Calculations with LDA in VASP give the mean nearest-neighbour distance, density of states near the Fermi level and formation energy of the 12 crystals of three elements listed here. The mean atomic mass requires no calculation beyond the formula, so it is not a computed result.

```json
[
  {"crystal": "HfTa2N3", "structure": "P-6", "mean nearest-neighbour distance (Å)": 2.078, "DOS within 0.2 eV of the Fermi level (states/eV per atom)": 0.225, "formation energy (eV/atom)": -1.736, "mean atomic mass (u)": 97},
  {"crystal": "Co2PdSi6", "structure": "P-3m1", "mean nearest-neighbour distance (Å)": 2.278, "DOS within 0.2 eV of the Fermi level (states/eV per atom)": 0.262, "formation energy (eV/atom)": -0.514, "mean atomic mass (u)": 44},
  {"crystal": "NbAlN2", "structure": "P-3m1", "mean nearest-neighbour distance (Å)": 2.079, "DOS within 0.2 eV of the Fermi level (states/eV per atom)": 0.278, "formation energy (eV/atom)": -1.438, "mean atomic mass (u)": 37},
  {"crystal": "TiTaAl6", "structure": "Cmmm", "mean nearest-neighbour distance (Å)": 2.674, "DOS within 0.2 eV of the Fermi level (states/eV per atom)": 0.291, "formation energy (eV/atom)": -0.386, "mean atomic mass (u)": 49},
  {"crystal": "Pd2SiGe", "structure": "P2_1", "mean nearest-neighbour distance (Å)": 2.464, "DOS within 0.2 eV of the Fermi level (states/eV per atom)": 0.292, "formation energy (eV/atom)": -0.425, "mean atomic mass (u)": 78},
  {"crystal": "CsSn4As3", "structure": "P4/mmm", "mean nearest-neighbour distance (Å)": 2.979, "DOS within 0.2 eV of the Fermi level (states/eV per atom)": 0.308, "formation energy (eV/atom)": -0.058, "mean atomic mass (u)": 104},
  {"crystal": "NiRu2Si6", "structure": "Immm", "mean nearest-neighbour distance (Å)": 2.318, "DOS within 0.2 eV of the Fermi level (states/eV per atom)": 0.357, "formation energy (eV/atom)": -0.435, "mean atomic mass (u)": 48},
  {"crystal": "TaMo3N4", "structure": "P-3m1", "mean nearest-neighbour distance (Å)": 2.147, "DOS within 0.2 eV of the Fermi level (states/eV per atom)": 0.357, "formation energy (eV/atom)": -0.965, "mean atomic mass (u)": 66},
  {"crystal": "ZrTiGe2", "structure": "Amm2", "mean nearest-neighbour distance (Å)": 2.627, "DOS within 0.2 eV of the Fermi level (states/eV per atom)": 0.418, "formation energy (eV/atom)": -0.608, "mean atomic mass (u)": 71},
  {"crystal": "LaRh2Ge2", "structure": "I4/mmm", "mean nearest-neighbour distance (Å)": 2.593, "DOS within 0.2 eV of the Fermi level (states/eV per atom)": 0.527, "formation energy (eV/atom)": -0.927, "mean atomic mass (u)": 98},
  {"crystal": "Ni2AuSn", "structure": "F-43m", "mean nearest-neighbour distance (Å)": 2.642, "DOS within 0.2 eV of the Fermi level (states/eV per atom)": 0.561, "formation energy (eV/atom)": 0.003, "mean atomic mass (u)": 108},
  {"crystal": "ZrNi2Sn", "structure": "P6_3/mmc", "mean nearest-neighbour distance (Å)": 2.575, "DOS within 0.2 eV of the Fermi level (states/eV per atom)": 0.683, "formation energy (eV/atom)": -0.602, "mean atomic mass (u)": 82}
]
```

On the whole, the mean nearest-neighbour distance and the formation energy rise together: where the mean nearest-neighbour distance is larger, the formation energy is mostly higher too. One counterexample is ZrTiGe2, whose mean nearest-neighbour distance of 2.627 Å is larger than that of Pd2SiGe (2.464 Å), although its formation energy, -0.608 eV/atom, is lower than the -0.425 eV/atom of Pd2SiGe. Taking the 3 crystals that contain nitrogen as a group, their mean formation energy is -1.380 eV/atom. The remaining crystals average -0.439 eV/atom.